The table below lists the change in volume per atom, distance to the site's neighbours, substitution energy and density of states near the Fermi level of 7 point defects in crystals that contain carbon, all calculated with r2SCAN+SOC in the unnamed code.

| crystal | crystal structure | defect | change in volume (%) | mean distance to neighbours (Å) | substitution energy (eV) | DOS within 0.4 eV of the Fermi level (states/eV per atom) |
|---|---|---|---|---|---|---|
| WSi4C5 | R3m | Nb-doped, cell of 40 atoms | 0.7 | 2.1432 | -1.01 | 0.2 |
| HfC | rock salt | Bi-doped, cell of 32 atoms | 2.0 | 2.4262 | 8.79 | 0.2 |
| Zr3TaC4 | Pm-3m | Hf-doped, cell of 32 atoms | -0.3 | 2.3034 | -0.17 | 0.2 |
| Ti3WC4 | R-3m | Hf-doped, cell of 32 atoms | 1.5 | 2.2254 | 0.20 | 0.3 |
| TaC | rock salt | Bi-doped, cell of 54 atoms | 1.6 | 2.3321 | 7.94 | 0.3 |
| YC2 | I4/mmm | La-doped, cell of 24 atoms | 2.9 | 2.7248 | 0.43 | 0.3 |
| Zr2TaSiC4 | P3m1 | P-doped, cell of 32 atoms | -0.1 | 1.9496 | 1.51 | 0.3 |

The change in volume per atom is largest for La-doped YC2 (2.9 %) and smallest for Hf-doped Zr3TaC4 (-0.3 %). Crystals with a larger change in volume per atom tend to have a larger distance to the site's neighbours as well, although the trend is not strict. Nb-doped WSi4C5 and Hf-doped Zr3TaC4 are an example that does not fit. Although the change in volume per atom of Nb-doped WSi4C5 is larger (0.7 %, versus -0.3 % for Hf-doped Zr3TaC4), its distance to the site's neighbours is smaller (2.1432 Å, versus 2.3034 Å). The 3 crystals that contain tantalum have a mean change in volume per atom of 0.4 %, while the rest average 1.8 %.